Computed lattice parameter c, band gap and formation energy for crystals of space group R-3c

The following table contains calculated lattice parameter c, band gap and formation energy for 13 crystals of space group R-3c. The calculations were done with AM05 in SIESTA. The mean atomic mass follows from the formula alone and is not a result of the calculations.

| crystal | mean atomic mass (u) | c (Å) | band gap (eV) | formation energy (eV/atom) |
|---|---|---|---|---|
| Pd2PtBi3 | 172.48 | 16.74 | 0.0 | -0.24 |
| Pd2RuBi3 | 156.81 | 16.91 | 0.0 | -0.02 |
| TaAgO3 | 67.36 | 13.75 | 1.8 | -2.04 |
| La2O3 | 65.16 | 15.56 | 3.8 | -3.39 |
| AgSbO3 | 55.53 | 13.63 | 0.0 | -0.76 |
| LiBiO3 | 52.78 | 14.25 | 0.3 | -1.08 |
| SrNbO3 | 45.70 | 13.92 | 0.0 | -2.94 |
| LaAlO3 | 42.78 | 13.09 | 3.9 | -3.35 |
| Ga2O3 | 37.49 | 13.49 | 2.4 | -1.84 |
| CaNbO3 | 36.20 | 13.55 | 0.0 | -2.87 |
| YAlO3 | 32.78 | 12.64 | 5.0 | -3.46 |
| Sc2O3 | 27.58 | 14.13 | 4.2 | -3.60 |
| ScAlO3 | 23.99 | 12.46 | 4.0 | -3.34 |

Of the crystals in the table, Pd2RuBi3 has the highest formation energy (-0.02 eV/atom) and Sc2O3 the lowest (-3.60 eV/atom). In general, the band gap is smaller where the formation energy is higher, though not in every case. The tendency does not hold for LiBiO3 and SrNbO3. The formation energy of LiBiO3 is higher (-1.08 eV/atom, against -2.94 eV/atom for SrNbO3). Its band gap is larger (0.3 eV, against 0.0 eV). For the series ScAlO3 -3.34 eV/atom, YAlO3 -3.46 eV/atom, LaAlO3 -3.35 eV/atom, in which a single element moves down its group, the formation energy rises at some steps and falls at others.